For each of 10 crystals that contain titanium, the basal-plane Drude plasma energy, transverse speed of sound and Young's modulus given in the table were obtained from r2SCAN calculations carried out with the unnamed code.

```
crystal	structure	basal-plane Drude plasma energy (eV)	transverse speed of sound (km/s)	Young's modulus (GPa)
TiNbMoC2	R3m	4.19	4.43	351.46
TiWC	P3m1	1.50	3.49	336.96
TiVMoC2	R3m	4.21	4.70	362.03
TiTaMoP3	P3m1	1.93	3.83	279.38
HfTi2C3	P-3m1	3.75	4.89	451.58
HfTi2N3	I4/mmm	7.78	4.62	445.48
TiMo2	CdI2 type	5.89	2.88	189.29
HfTi2CN2	P-3m1	6.41	4.73	447.14
TiNbSi	P3m1	4.67	2.53	94.99
TiMoN	I4_1md	3.54	3.73	265.74
```

Within this set, the basal-plane Drude plasma energy offers no reliable guide to the Young's modulus. Of all entries, HfTi2N3 has the highest basal-plane Drude plasma energy and TiWC the lowest basal-plane Drude plasma energy, at 7.78 eV and 1.50 eV respectively.

Calculations of this kind do not establish whether all of these crystals can be made, and some of them exist only on paper.